**Table of crystals that contain hafnium: minimum direct gaps**

With HSE03 in VASP, the minimum direct gaps were calculated for 16 crystals that contain hafnium. The results are listed in the table. Relaxation of the structures was done beforehand, with r2SCAN. The mean atomic mass is fixed by the formula. It is not obtained from the calculations.

```
crystal             minimum direct gap (eV)  mean atomic mass (u)
HfTiSe4 (P2_1/m)                       0.94                    90
HfSnO4 (P4/mmm)                        2.13                    60
HfTiO4 (P4/mmm)                        2.63                    48
HfTi3O8 (C2/m)                         3.13                    38
HfTiPb2O6 (Fm-3m)                      3.41                    74
HfSnPb2O6 (P4mm)                       3.71                    81
SrHfAl2O6 (P4/mmm)                     3.98                    42
HfSi2GeO8 (Immm)                       4.20                    36
HfTiO4 (P2_1/m)                        4.26                    48
HfGeN2O (Cc)                           4.56                    59
HfTiAl4O10 (Amm2)                      4.66                    31
HfO2 (fluorite)                        5.11                    70
ZrHf2GeO8 (C222)                       5.44                    54
HfGeO4 (P321)                          5.45                    53
Sc2HfGeO7 (Cm)                         6.11                    41
HfO2 (P4_2/nmc)                        6.12                    70
```

The minimum direct gap ranges from 0.94 eV for HfTiSe4 to 6.12 eV for HfO2 (P4_2/nmc). In this table, no clear relation is seen between minimum direct gap and mean atomic mass. Of these crystals, 6 contain titanium. Their mean minimum direct gap is 3.17 eV. For the others, it is 4.68 eV.